The following table holds results for 10 crystals of space group P4/mmm that contain oxygen, namely their volume per atom and formation energy. These were computed with LDA in VASP. The mean atomic mass in the table is not a result of the calculations. It follows directly from the chemical formula.

```
crystal    volume per atom (Å³)  formation energy (eV/atom)  mean atomic mass (u)
K2TaNbO6                   12.4                      −3.005                 44.80
La2MnAlO6                  10.6                      −3.357                 45.57
LiInO                      12.7                      −1.359                 45.92
TaAlSn2O6                  11.7                      −2.513                 54.13
MnAlBi2O6                  10.6                      −2.023                 59.59
Cs2TaNbO6                  13.5                      −2.780                 63.57
TiPbSO2                    14.7                      −2.012                 63.83
Ba2ZrHfO6                  14.2                      −3.746                 64.04
TiPbSeO2                   15.7                      −1.824                 73.21
TiPbTeO2                   17.7                      −1.474                 82.93
```

The mean atomic mass mostly follows the volume per atom, so that a larger volume per atom tends to come with a higher mean atomic mass. MnAlBi2O6 and K2TaNbO6 are one counterexample. The volume per atom of K2TaNbO6 (12.4 Å³) is larger than that of MnAlBi2O6 (10.6 Å³), but the mean atomic mass of K2TaNbO6 (44.80 u) is lower than that of MnAlBi2O6 (59.59 u). A steady rise in the volume per atom is seen in the series TiPbSO2 14.7 Å³, TiPbSeO2 15.7 Å³, TiPbTeO2 17.7 Å³, where one element is replaced by the next one down its group. The 3 crystals that contain lead have a mean volume per atom of 16.0 Å³, against 12.2 Å³ for the rest.